## Data for point defects in crystals that contain carbon: change in volume per atom, density of states near the Fermi level and distance to the site's neighbours

Listed below are 17 point defects in crystals that contain carbon with their change in volume per atom, density of states near the Fermi level and distance to the site's neighbours. All values were computed with r2SCAN using VASP.

| crystal | crystal structure | defect | change in volume (%) | DOS within 0.4 eV of the Fermi level (states/eV per atom) | mean distance to neighbours (Å) |
|---|---|---|---|---|---|
| Si3Ge3SnC | Pmm2 | Ga-doped, cell of 32 atoms | −2.5 | 0.135 | 2.47 |
| Si3Ge2C | Cm | 25% As | 0.5 | 0.171 | 2.40 |
| Si3C | R-3m | 16.7% P | 1.3 | 0.178 | 2.06 |
| Zr2Hf2C3N | R-3m | Pb-doped, cell of 32 atoms | 2.3 | 0.186 | 2.46 |
| HfC | rock salt | 12.5% F | 0.5 | 0.216 | 2.42 |
| Ti4C3N | Pm-3m | S-doped, cell of 32 atoms | 3.4 | 0.250 | 2.33 |
| Hf3TiC2N2 | R3m | 8.33% Zr | 0.3 | 0.260 | 2.29 |
| Hf4CN3 | Pm-3m | Zr-doped, cell of 32 atoms | 0.3 | 0.269 | 2.30 |
| HfTa2C3 | P2/m | 16.7% Si | 9.0 | 0.275 | 2.52 |
| Nb2CN | R-3m | 12.5% Ti | −1.3 | 0.295 | 2.19 |
| Ti2NbCN2 | Imm2 | 25% P | 10.4 | 0.332 | 2.42 |
| TiNbAlC | P-3m1 | Mo-doped, cell of 32 atoms | −0.6 | 0.351 | 2.12 |
| LaBC | I4mm | Ba-doped, cell of 24 atoms | 2.3 | 0.369 | 3.07 |
| MoSiC2 | R3m | In-doped, cell of 28 atoms | 3.1 | 0.400 | 2.22 |
| Ti2InC | P6_3/mmc | 12.5% Ag | −0.5 | 0.418 | 3.07 |
| TiMoCN | P3m1 | Si-doped, cell of 32 atoms | 3.6 | 0.473 | 2.39 |
| Ti3NbC2 | Imm2 | 16.7% Ta | 0.1 | 0.614 | 2.14 |

The density of states near the Fermi level is highest for Ti3NbC2 with 16.7% Ta and lowest for Ga-doped Si3Ge3SnC, at 0.614 states/eV per atom and 0.135 states/eV per atom respectively. Sorting by density of states near the Fermi level does not bring the values of change in volume per atom into any recognizable order. Within the table, the 7 crystals that contain titanium show a mean density of states near the Fermi level of 0.385 states/eV per atom, compared with 0.249 states/eV per atom for those that do not.